Calculated energy above the bulk, band gap and mean nearest-neighbour distance of sheets that contain tellurium

These are calculated values, not measured ones: energy above the bulk, band gap and mean nearest-neighbour distance for 6 sheets that contain tellurium, computed with PBEsol+D3 using SIESTA.

| crystal | form | energy above the bulk (J/m²) | band gap (eV) | mean nearest-neighbour distance (Å) |
|---|---|---|---|---|
| GaTe | single layer | 0.3 | 1.64 | 2.55 |
| Ga2TeSe | 2 layers | 0.4 | 0.96 | 2.50 |
| Bi2Sb2Te3Se3 | single layer | 0.5 | 0.89 | 2.91 |
| In2TeSe | 2 layers | 0.4 | 0.84 | 2.74 |
| Bi2Te3 | 2 layers | 0.5 | 0.53 | 3.10 |
| Sn4Te3SeS4 | 2 layers | 0.5 | 0.00 | 2.72 |

Of all entries, GaTe has the largest band gap (1.64 eV), while the band gap of Sn4Te3SeS4 is smallest (0.00 eV). The band gap and the energy above the bulk tend to move in opposite directions in this table. Bi2Sb2Te3Se3 and In2TeSe go against this: the band gap of Bi2Sb2Te3Se3 is larger (0.89 eV against 0.84 eV), yet its energy above the bulk is higher (0.5 J/m² against 0.4 J/m²).